The net spin moments per atom shown here were obtained from r2SCAN calculations in VASP 6.6.1 for 13 crystals of three elements. The atomic positions and cell shapes came from an earlier relaxation with PBE. Unlike the other columns, the mean atomic mass did not come from the calculations, since it follows from the formula alone.

| crystal | structure | mean atomic mass (u) | net moment per atom (μB) |
|---|---|---|---|
| Gd3AlC | Pm-3m | 102.1 | 4.252 |
| FeCoNi | I4mm | 57.8 | 1.791 |
| EuCo2As2 | I4/mmm | 83.9 | 1.760 |
| Ta2Fe4O9 | P-3c1 | 48.6 | 1.067 |
| ZrCr3N4 | Cmmm | 37.9 | 1.065 |
| Fe2BSb | P2_1 | 61.1 | 1.027 |
| Sc2MnS4 | spinel | 39.0 | 0.714 |
| V4AlTe8 | F-43m | 96.3 | 0.534 |
| Zn2CoMo | P4/mmm | 71.4 | 0.455 |
| VPtSi | half-Heusler | 91.4 | 0.333 |
| CoNi3Cu8 | Pm-3m | 61.9 | 0.181 |
| Mn3IrP | P-4m2 | 77.6 | 0.000 |
| Ga2CuO4 | spinel | 38.1 | 0.000 |

Across the table, the net spin moment per atom did not follow the mean atomic mass in any clear way.